### Table of calculated density, lattice parameter c and electronic permittivity: crystals of space group R3c

The following table gives the density, lattice parameter c and electronic permittivity of 6 crystals of space group R3c, as calculated in the unnamed plane-wave code with r2SCAN+D3(BJ).

| crystal | density (g/cm³) | c (Å) | electronic relative permittivity |
|---|---|---|---|
| MgTiO3 | 3.96 | 13.68 | 4.71 |
| CaTiO3 | 4.03 | 13.27 | 5.29 |
| ScAlO3 | 4.13 | 13.08 | 3.91 |
| SrTiO3 | 5.15 | 13.49 | 5.54 |
| CdTiO3 | 6.20 | 13.56 | 5.75 |
| AlBiO3 | 8.60 | 13.27 | 5.50 |

The electronic permittivity and the density mostly move in the same direction. A crystal with a higher electronic permittivity usually also has a higher density. Compare MgTiO3 and ScAlO3: the electronic permittivity is higher for MgTiO3 (4.71 as opposed to 3.91), yet the density of MgTiO3 is lower, at 3.96 g/cm³ against 4.13 g/cm³.

The electronic permittivity of SrTiO3 (5.54) is close to that of AlBiO3 (5.50), but the density is clearly different, at 5.15 g/cm³ against 8.60 g/cm³. The series MgTiO3 3.96 g/cm³, CaTiO3 4.03 g/cm³, SrTiO3 5.15 g/cm³ replaces one element by the next one down its group. The density increases at every step. The highest density in the table belongs to AlBiO3 (8.60 g/cm³), and the lowest belongs to MgTiO3 (3.96 g/cm³).